Table of density and density of states near the Fermi level for crystals of two elements

The density and density of states near the Fermi level of 12 crystals of two elements are given in the table. All of them were obtained from calculations with r2SCAN in VASP.

```json
[
  {"crystal": "IrRu (WC type)", "density (g/cm³)": 17.5, "DOS within 0.2 eV of the Fermi level (states/eV per atom)": 0.906},
  {"crystal": "Au3Sn (Cu3Au type)", "density (g/cm³)": 15.5, "DOS within 0.2 eV of the Fermi level (states/eV per atom)": 0.345},
  {"crystal": "Ti2W5 (C2/m)", "density (g/cm³)": 15.1, "DOS within 0.2 eV of the Fermi level (states/eV per atom)": 0.776},
  {"crystal": "ThRh2 (P6_3/mmc)", "density (g/cm³)": 12.8, "DOS within 0.2 eV of the Fermi level (states/eV per atom)": 0.255},
  {"crystal": "PdBi (rock salt)", "density (g/cm³)": 11.4, "DOS within 0.2 eV of the Fermi level (states/eV per atom)": 0.496},
  {"crystal": "Lu8Te (P-62m)", "density (g/cm³)": 9.9, "DOS within 0.2 eV of the Fermi level (states/eV per atom)": 0.839},
  {"crystal": "LaNi5 (P6/mmm)", "density (g/cm³)": 8.6, "DOS within 0.2 eV of the Fermi level (states/eV per atom)": 0.706},
  {"crystal": "Ni2P (P-62m)", "density (g/cm³)": 7.5, "DOS within 0.2 eV of the Fermi level (states/eV per atom)": 0.567},
  {"crystal": "NiO (CsCl type)", "density (g/cm³)": 7.2, "DOS within 0.2 eV of the Fermi level (states/eV per atom)": 1.018},
  {"crystal": "Nb2Se3 (P2_1/m)", "density (g/cm³)": 6.8, "DOS within 0.2 eV of the Fermi level (states/eV per atom)": 0.458},
  {"crystal": "SbO2 (rutile)", "density (g/cm³)": 6.3, "DOS within 0.2 eV of the Fermi level (states/eV per atom)": 0.303},
  {"crystal": "YZn (CsCl type)", "density (g/cm³)": 5.7, "DOS within 0.2 eV of the Fermi level (states/eV per atom)": 0.907}
]
```

There is no clear pattern linking the density of states near the Fermi level to the density in these data.